## The distance to the site's neighbours and change in volume per atom of point defects in crystals that contain indium

What follows is a table of 14 point defects in crystals that contain indium. For each, the distance to the site's neighbours and change in volume per atom come from calculations with PET-OMat-S+D3(BJ), carried out in UPET 0.3.1.

```
crystal      crystal structure                                                             defect  mean distance to neighbours (Å)  change in volume (%)
AlInSbAs                  P3m1                                                             25% Te                           2.8391                   4.2
GaIn3Te4                  P3m1                                                           16.7% Cd                           2.8052                  -1.2
Ga3InTeSe3                P3m1                                         Sb-doped, cell of 32 atoms                           2.6303                   0.5
GaInSb2                    R3m                 14.3% Zn, −1.5% biaxial strain in the (0001) plane                           2.5974                  -0.9
InAs                     I-4m2  Si-doped, −3% biaxial strain in the (001) plane, cell of 32 atoms                           2.5430                  -0.1
GaIn3P4                    R3m                                         Cd-doped, cell of 32 atoms                           2.5146                  -0.1
YScInN3                   P3m1                                         Sr-doped, cell of 24 atoms                           2.4802                   1.7
In5As4P                     Cm                                                             10% Zn                           2.4409                  -2.8
AlInP2                    P3m1                                                           11.1% Zn                           2.4031                   0.0
Ga3InTe2Se2               P3m1                                          P-doped, cell of 32 atoms                           2.3952                  -1.4
InAlN2                    P3m1                 5.56% Si, +1.6% biaxial strain in the (0001) plane                           2.3633                   1.7
AlIn2N3                   P3m1                                         Cd-doped, cell of 24 atoms                           2.2703                   3.5
InN                   wurtzite                                                             25% Sn                           2.1600                   2.6
In5BP2N4                  P3m1                                         Sn-doped, cell of 36 atoms                           2.1298                   0.4
```

Of all the crystals in the table, AlInSbAs with 25% Te has the largest distance to the site's neighbours, at 2.8391 Å, and Sn-doped In5BP2N4 has the smallest, at 2.1298 Å. Among these crystals, no consistent link between the change in volume per atom and the distance to the site's neighbours stands out. On average, the distance to the site's neighbours is 2.2807 Å for the 5 crystals that contain nitrogen and 2.5743 Å for the remaining ones.